Calculated with r2SCAN+D3(BJ)-ATM in the unnamed code, the volume per atom and band gap of 7 crystals that contain germanium are collected in the table below. Of the quantities shown, the mean atomic mass is the one set by the formula alone.

```
crystal,volume per atom (Å³),mean atomic mass (u),band gap (eV)
Ge3Sn3As8 (R-3m),24.2,83.81,0.000
Pt2Ge (I4/mmm),16.5,154.26,0.000
TiNbSi3Ge (C222),14.5,49.61,0.000
W2MoSi3Ge3 (C2),14.0,85.09,0.000
W2MoSi4Ge2 (C2),13.8,80.14,0.000
Si2GeO6 (C2),12.7,24.98,5.619
Ge3Sn3N8 (Imm2),11.5,49.01,0.993
```

The largest volume per atom in the table belongs to Ge3Sn3As8, at 24.2 Å³, and the smallest to Ge3Sn3N8, at 11.5 Å³. In most pairs, the crystal with the larger volume per atom has the smaller band gap. The tendency fails for Si2GeO6 and Ge3Sn3N8. Although Si2GeO6 has the larger volume per atom, 12.7 Å³ against 11.5 Å³, its band gap of 5.619 eV is larger than the 0.993 eV of Ge3Sn3N8. A mean volume per atom of 13.8 Å³ holds for the 4 crystals that contain silicon. The remaining ones average 17.4 Å³.